This table holds band gap, electron affinity, ionisation energy and effective hole mass of 6 sheets that contain thallium, all worked out by calculation in VASP with rev-vdW-DF2.

```
crystal             form  band gap (eV)  electron affinity (eV)  ionisation energy (eV)  hole mass (mₑ)
Tl4O3           2 layers          0.976                     3.8                     4.7           0.743
Tl2O            2 layers          0.900                     4.0                     4.9           0.403
TlF         single layer          3.609                     2.3                     5.9           1.055
TlGeF3          2 layers          3.444                     2.6                     6.1           1.101
Al2InTlBr8      2 layers          2.294                     4.1                     6.4           0.862
AlTlBr4     single layer          2.659                     3.8                     6.5           0.636
```

Crystals with a larger band gap mostly have a smaller electron affinity. Not every pair follows the tendency. Al2InTlBr8 has a larger band gap than Tl4O3 (2.294 eV and 0.976 eV), but its electron affinity is larger (4.1 eV and 3.8 eV). Of the crystals listed, TlF has the largest band gap (3.609 eV). The smallest belongs to Tl2O (0.900 eV).